Computed maximum shift of a host atom, density of states near the Fermi level and defect formation energy of cobalt vacancies

We calculate the maximum shift of a host atom, density of states near the Fermi level and defect formation energy of 10 cobalt vacancies with PBEsol, using VASP 6.6.1, and collect the results in the table below.

```
crystal   crystal structure                                                defect  max. shift of a host atom (Å)  DOS within 0.4 eV of the Fermi level (states/eV per atom)  defect formation energy (eV)
Fe3Co3O8               R-3m            Co vacancy (6-fold site), cell of 27 atoms                          0.198                                                        0.8                           1.0
Al2CoRh              P4/mmm                          Co vacancy, cell of 31 atoms                          0.054                                                        0.3                           1.1
CoCu                   R-3m                          Co vacancy, cell of 31 atoms                          0.039                                                        1.0                           1.4
FeCo6Pt              P4/mmm  Co vacancy (next to 8 Co and 4 Pt), cell of 31 atoms                          0.085                                                        1.2                           1.5
Al2CoRu              P4/mmm                          Co vacancy, cell of 31 atoms                          0.035                                                        0.6                           1.6
Al5Co2             P6_3/mmc            Co vacancy (6-fold site), cell of 27 atoms                          0.098                                                        0.3                           1.7
HfAl8Co4             I4/mmm                          Co vacancy, cell of 25 atoms                          0.076                                                        0.6                           1.9
HfCo4Mo               F-43m                          Co vacancy, cell of 23 atoms                          0.172                                                        1.5                           2.0
TiNbCo4               F-43m                          Co vacancy, cell of 23 atoms                          0.104                                                        1.5                           2.2
Co2NiSi6              P-3m1                          Co vacancy, cell of 35 atoms                          0.167                                                        0.2                           2.8
```

We find no clear connection between the density of states near the Fermi level and the maximum shift of a host atom here. The 4 crystals that contain aluminium have a mean density of states near the Fermi level of 0.4 states/eV per atom, and the others have one of 1.0 states/eV per atom. The protocol considers neutral defects only and references their energies to the pure elements for the exchanged atoms.